**Computed change in volume per atom and distance to the site's neighbours of selected point defects in crystals that contain silicon**

The table below gives the change in volume per atom and distance to the site's neighbours of 12 point defects in crystals that contain silicon, all calculated with PBEsol in the unnamed plane-wave code.

```
crystal      crystal structure                      defect  change in volume (%)  mean distance to neighbours (Å)
NiPdSi                    Amm2  Cu-doped, cell of 27 atoms                  -1.0                            2.488
Si3C                      Imm2   P-doped, cell of 32 atoms                  -0.2                            1.935
Si3GeSn2N8                  Pm  In-doped, cell of 28 atoms                   0.0                            2.058
Si5Pb3                    Pmm2   P-doped, cell of 32 atoms                   0.4                            2.479
Mg2Pd3Si                  R-3m  Al-doped, cell of 24 atoms                   0.8                            2.489
Ti2WMoSi4                 Pmm2  Sc-doped, cell of 32 atoms                   1.0                            2.793
CaFe2Si4O12                 C2   F-doped, cell of 38 atoms                   1.0                            1.637
CoSi                     P2_13                    3.12% Al                   1.1                            2.552
Mg2SiGeN4                   Pc  Al-doped, cell of 32 atoms                   1.5                            1.868
CoSi2                 fluorite  Mg-doped, cell of 24 atoms                   2.2                            2.414
SiC                        R3m                    12.5% Li                   4.0                            2.212
Fe11Si5                  Pm-3m                      20% Sb                   5.3                            2.514
```

Of the crystals listed, Sc-doped Ti2WMoSi4 has the largest distance to the site's neighbours, at 2.793 Å, and F-doped CaFe2Si4O12 the smallest, at 1.637 Å. No consistent connection between the distance to the site's neighbours and the change in volume per atom can be seen among these crystals. Although the distance to the site's neighbours of P-doped Si5Pb3 (2.479 Å) is close to that of Fe11Si5 with 20% Sb (2.514 Å), the change in volume per atom is 0.4 % for the one and 5.3 % for the other.